Computed density of states near the Fermi level and Fermi velocity for crystals of two elements

Using revPBE as implemented in Quantum ESPRESSO, we computed the density of states near the Fermi level and Fermi velocity of 7 crystals of two elements. The table below summarizes these values. All structures had previously been relaxed with PBEsol, a different method from the one used for the properties. The mean atomic mass is included for reference and is obtained from the formula alone, not from the calculations.

| crystal | structure | DOS within 0.2 eV of the Fermi level (states/eV per atom) | mean atomic mass (u) | mean Fermi velocity (×10⁵ m/s) |
|---|---|---|---|---|
| Pt3Rh | Cmmm | 1.820 | 172 | 3.388 |
| PdPt3 | Cmmm | 1.801 | 173 | 3.287 |
| ReMo2 | Fmmm | 0.876 | 126 | 6.544 |
| InW3 | Fm-3m | 0.760 | 167 | 4.032 |
| VC | rock salt | 0.548 | 31 | 4.763 |
| InSn | CsCl type | 0.510 | 117 | 13.408 |
| InSn | C2/m | 0.470 | 117 | 13.248 |

The Fermi velocity and the density of states near the Fermi level largely run against each other, so a higher Fermi velocity mostly comes with a lower density of states near the Fermi level. Compare Pt3Rh with PdPt3. The Fermi velocity is higher for Pt3Rh (3.388 ×10⁵ m/s against 3.287 ×10⁵ m/s), but the density of states near the Fermi level of Pt3Rh is higher (1.820 states/eV per atom against 1.801 states/eV per atom). The values of the Fermi velocity span from 3.287 ×10⁵ m/s, found for PdPt3, to 13.408 ×10⁵ m/s, found for InSn (CsCl type). For the 3 crystals that contain indium, the mean Fermi velocity comes to 10.229 ×10⁵ m/s, against 4.495 ×10⁵ m/s for all others.